Calculated net spin moment per atom outside the frozen 4f shells and formation energy of crystals that contain nickel

The following table collects net spin moment per atom outside the frozen 4f shells and formation energy for 15 crystals that contain nickel. These are calculated values, obtained with PBE+U using VASP 6.6.1.

| crystal | structure | net moment per atom, without frozen 4f (μB) | formation energy (eV/atom) |
|---|---|---|---|
| Pr2GdNi9 | R-3m | 0.52 | -0.305 |
| Dy2NiRuO6 | P2_1/c | 0.00 | -2.689 |
| SrNdNiO4 | Cmcm | 0.14 | -2.629 |
| NdEu2Ni13B2 | P6/mmm | 0.66 | -0.244 |
| GdDyNi2B8 | I4/mmm | 0.60 | -0.568 |
| Sm4Co2NiO10 | I4/mmm | 0.12 | -2.684 |
| TbNiO3 | Pnma | 0.20 | -2.512 |
| NdNiO3 | Pnma | 0.20 | -2.442 |
| Gd2DyNi7C2 | P6_3/mmc | 1.21 | -0.234 |
| Pr2Ni2O5 | Pbam | 0.00 | -2.515 |
| Pr2CrNiO6 | P2_1/c | 0.40 | -2.805 |
| Nd2Ni2O5 | Pbam | 0.00 | -2.528 |
| TmNiO3 | Pnma | 0.20 | -2.544 |
| La2Tm2NiO7 | C2/m | 0.00 | -3.415 |
| TbCo4Ni3O12 | Im-3 | 0.55 | -1.476 |

Crystals with a larger net spin moment per atom outside the frozen 4f shells tend to have a higher formation energy as well. Pr2CrNiO6 and Pr2Ni2O5 are one example that goes against this tendency. Pr2CrNiO6 has the larger net spin moment per atom outside the frozen 4f shells (0.40 μB against 0.00 μB), but its formation energy is lower: -2.805 eV/atom against -2.515 eV/atom. The mean net spin moment per atom outside the frozen 4f shells is 0.16 μB for the 11 crystals that contain oxygen, and 0.75 μB for those that do not.